### The electron affinity, band gap and surface energy of films that contain phosphorus

Here are the electron affinity, band gap and surface energy I calculated for 11 films that contain phosphorus, using PBEsol as implemented in Quantum ESPRESSO 7.5.

\begin{tabular}{lrrrrr}
\hline
crystal & crystal structure & film & electron affinity (eV) & band gap (eV) & surface energy (J/m²) \\
\hline
Al2BP3(100) & I-4m2 & 7.2 Å & 4.938 & 0.2 & 0.971 \\
Al4GaAs2P3(11-20) & R3m & 7.9 Å & 4.394 & 1.1 & 0.874 \\
AlInP2(11-20) & R3m & 8.0 Å & 4.176 & 1.4 & 0.777 \\
Ga2AsP(11-20) & P3m1 & 7.8 Å & 3.877 & 1.5 & 0.658 \\
GaAlP2(11-20) & R3m & 7.7 Å & 4.370 & 1.2 & 0.931 \\
Al4InP5(11-20) & R3m & 3.9 Å & 3.829 & 2.1 & 0.741 \\
Ga5SbAs2P2(010) & Cm & 4.0 Å & 3.720 & 1.5 & 0.560 \\
AlGa2InP4(010) & Cm & 3.9 Å & 3.850 & 1.9 & 0.639 \\
Al3Ga2P5(010) & Cm & 7.7 Å & 4.392 & 1.2 & 0.940 \\
AlGa4As3P2(11-20) & R3m & 7.9 Å & 4.182 & 1.0 & 0.752 \\
In2SbP(11-20) & P3m1 & 4.4 Å & 3.683 & 1.6 & 0.374 \\
\hline
\end{tabular}

The electron affinity follows the surface energy fairly well, in the sense that crystals whose surface energy is higher mostly have a larger electron affinity too. An example that does not follow the pattern is AlInP2(11-20), whose surface energy of 0.777 J/m² exceeds the 0.752 J/m² of AlGa4As3P2(11-20), while the electron affinity of AlInP2(11-20) (4.176 eV) is smaller than that of AlGa4As3P2(11-20) (4.182 eV). The 8 crystals that contain aluminium have a mean electron affinity of 4.266 eV, while the others average 3.760 eV.